This brief covers 11 crystals that contain phosphorus. The density and mean nearest-neighbour distance in the table come from my rev-vdW-DF2 calculations in CP2K. I took the mean atomic mass from the formula, not from the calculations.

```
crystal,mean atomic mass (u),density (g/cm³),mean nearest-neighbour distance (Å)
GaB5As3P3 (P3m1),36.79,4.3,2.05
Ta2PBrN2 (Pc),83.47,7.3,2.21
ZnSiP2 (R3m),38.85,3.3,2.26
NbP2 (C2/m),51.62,5.3,2.47
In3As2P (C222),87.55,5.1,2.63
SrCuP (P6_3/mmc),60.71,4.8,2.65
YTaP2Cl2 (P-6m2),67.12,5.4,2.69
Ta4PI (P4mm),146.95,12.2,2.75
ScInPCl (P4mm),56.55,3.5,2.76
SrIn2SbP (P6_3mc),94.00,5.1,2.86
Ba2TlPCl2 (P-6m2),96.82,4.6,3.23
```

I see a tendency for a larger mean nearest-neighbour distance to go with a higher mean atomic mass. It is not without exceptions. I note an exception in ScInPCl and In3As2P. The mean nearest-neighbour distance is 2.76 Å for ScInPCl and 2.63 Å for In3As2P, and the mean atomic mass is 56.55 u and 87.55 u, so the mean atomic mass of ScInPCl is lower. The mean nearest-neighbour distance hardly differs between Ta4PI (2.75 Å) and ScInPCl (2.76 Å), while the mean atomic mass does, at 146.95 u against 56.55 u.